Calculated values only: mean nearest-neighbour distance, density of states near the Fermi level and density of 11 crystals of three elements, obtained with SIESTA at the LDA level.

```
crystal            mean nearest-neighbour distance (Å)  DOS within 0.2 eV of the Fermi level (states/eV per atom)  density (g/cm³)
TiSnS4 (P2/m)                                   2.4512                                                       0.20              4.1
TiMoC2 (R-3m)                                   2.1369                                                       0.33              7.1
Hf2SeS (Imm2)                                   2.6063                                                       0.07             11.1
HfTiSi4 (Amm2)                                  2.5053                                                       0.22              6.4
Fe2NiIr (P2/m)                                  2.4971                                                       1.41             13.3
SrAu2Si2 (I4/mmm)                               2.6214                                                       0.30              9.4
Mg2ScTa (Pmm2)                                  2.8526                                                       0.89              5.9
NiPdGe (P6_3/mmc)                               2.4669                                                       0.59             10.1
ZrPdSe4 (P2/m)                                  2.5806                                                       0.31              6.7
Al3Ni2Rh (P-3m1)                                2.4806                                                       0.53              6.9
FeBi2Se4 (R-3m)                                 2.7512                                                       0.76              7.6
```

Plotted against each other, density of states near the Fermi level and mean nearest-neighbour distance show no clear pattern for these crystals.